The table below lists the elastic constant C12 and mean nearest-neighbour distance of 8 crystals of space group R3c, all calculated with MACE-MPA-0 in MACE.

```
crystal  C12 (GPa)  mean nearest-neighbour distance (Å)
LiTaS3       37.11                                 2.37
ZnSiTe3      55.58                                 2.66
VAgS3        59.94                                 2.30
ZnSiS3       72.13                                 2.29
ZnSiSe3     121.33                                 2.40
MnSnO3      145.15                                 2.09
ZnSiO3      181.06                                 1.84
TiIrO3      188.22                                 2.03
```

The values of elastic constant C12 span the interval between LiTaS3, at 37.11 GPa, and TiIrO3, at 188.22 GPa. The mean nearest-neighbour distance and the elastic constant C12 tend to move in opposite directions: most crystals with a larger mean nearest-neighbour distance have a lower elastic constant C12. Not every pair follows this rule. With 2.40 Å against 2.30 Å, ZnSiSe3 has a larger mean nearest-neighbour distance than VAgS3, but its elastic constant C12 is higher: 121.33 GPa compared with 59.94 GPa.